**Calculated defect formation energy, gap between filled and empty levels and outward shift of the neighbours of point defects in crystals that contain zinc**

Calculations with r2SCAN in the unnamed code provided the defect formation energy, gap between filled and empty levels and outward shift of the neighbours of 18 point defects in crystals that contain zinc, which are listed in the table below.

| crystal | crystal structure | defect | defect formation energy (eV) | gap between filled and empty levels (eV) | mean outward shift of neighbours (Å) |
|---|---|---|---|---|---|
| MgZnO2 | Cmmm | O vacancy (site 1 of 2), cell of 31 atoms | 5.2 | 2.39 | -0.109 |
| MgZn3Cd2O6 | Cm | Cd vacancy (site 2 of 2), cell of 35 atoms | 5.2 | 0.00 | 0.054 |
| MgZn6Te2Se5 | R3m | Se vacancy (site 3 of 5), cell of 41 atoms | 4.1 | 0.87 | -0.272 |
| MgZn2O3 | I-4m2 | O vacancy (next to 4 Zn), −2.4% biaxial strain in the (001) plane, cell of 29 atoms | 4.0 | 2.76 | -0.223 |
| Zn4TeSe2S | I-42m | Se vacancy, cell of 31 atoms | 3.8 | 2.03 | -0.072 |
| Zn4SeS3 | Amm2 | Se vacancy, cell of 47 atoms | 3.6 | 2.32 | -0.235 |
| ZnCd3HgSe5 | Cm | Zn vacancy, cell of 39 atoms | 3.6 | 0.00 | -0.088 |
| Ca3Zn2Cu2P4 | P-3m1 | Zn-on-Ca antisite (next to 6 Cu and 6 P), cell of 33 atoms | 3.5 | 0.00 | -0.046 |
| Mg2ZnCdTe4 | Cm | Te vacancy (next to 1 Cd, 2 Mg and 1 Zn), cell of 31 atoms | 3.4 | 1.74 | -0.158 |
| Zn5CdTe6 | Cm | Te vacancy (site 5 of 6), cell of 23 atoms | 3.0 | 1.43 | -0.124 |
| Zn3Ga2Se6 | R3 | Zn vacancy, cell of 43 atoms | 3.0 | 0.98 | -0.381 |
| ZnCd3Se4 | P-43m | Se vacancy, cell of 31 atoms | 2.9 | 1.83 | -0.295 |
| Zn2InCuSe4 | I-42m | Zn vacancy, cell of 31 atoms | 2.6 | 0.00 | -0.106 |
| ZnHg3Te2Se2 | Cm | Hg vacancy (next to 1 Se and 3 Te), cell of 31 atoms | 1.6 | 0.00 | -0.327 |
| MgZnCdTe3 | P3m1 | Zn-on-Mg antisite (site 2 of 2), cell of 48 atoms | 1.1 | 1.51 | -0.102 |
| Mg2ZnCdO4 | P4/mmm | Cd-on-Zn antisite, cell of 32 atoms | 0.6 | 1.01 | 0.108 |
| Zn6SeS5 | Cm | Se-on-S antisite (site 2 of 5), cell of 24 atoms | 0.3 | 2.41 | 0.075 |
| Zn2Cd5Se6S | R3m | Cd-on-Zn antisite (site 2 of 2), cell of 42 atoms | 0.0 | 1.13 | 0.154 |

Knowing the outward shift of the neighbours of a crystal in this table gives no clear indication of its defect formation energy. With 0.154 Å, the outward shift of the neighbours of the Cd-on-Zn antisite in Zn2Cd5Se6S is the largest in the table. That of the Zn vacancy in Zn3Ga2Se6, -0.381 Å, is the smallest.